Results: band gap and electron affinity of films that contain arsenic

Below are the band gap and electron affinity of 7 films that contain arsenic. Every value was computed with HSE06@PBE using GPAW 26.7.0. The crystal structures were relaxed beforehand with PBEsol.

| crystal | crystal structure | film | band gap (eV) | electron affinity (eV) |
|---|---|---|---|---|
| AlInAsP(11-20) | R3m | 8.2 Å | 1.93 | 3.80 |
| Al2InAs3(100) | I-4m2 | 8.2 Å | 1.67 | 3.85 |
| Al2GaAsP2(010) | Imm2 | 17.6 Å | 1.61 | 4.12 |
| GaInAsP(010) | Pm | 14.2 Å | 1.60 | 3.81 |
| MgSiAs2(110) | I-42d | 8.4 Å | 1.53 | 4.05 |
| Al5As4P(010) | Cm | 6.0 Å | 0.93 | 4.89 |
| Ga3AsP2(010) | Imm2 | 5.8 Å | 0.74 | 4.76 |

- There is a general tendency here: where the band gap is larger, the electron affinity is usually smaller.
- This does not hold for Al2InAs3(100) and GaInAsP(010). The band gap of Al2InAs3(100) is larger (1.67 eV against 1.60 eV), but its electron affinity of 3.85 eV is larger than the 3.81 eV of GaInAsP(010).
- Al5As4P(010) has the largest electron affinity in the table, at 4.89 eV, while AlInAsP(11-20) has the smallest electron affinity, at 3.80 eV.
- Of the crystals in the table, 3 contain indium. Their mean electron affinity is 3.82 eV, while that of the others is 4.46 eV.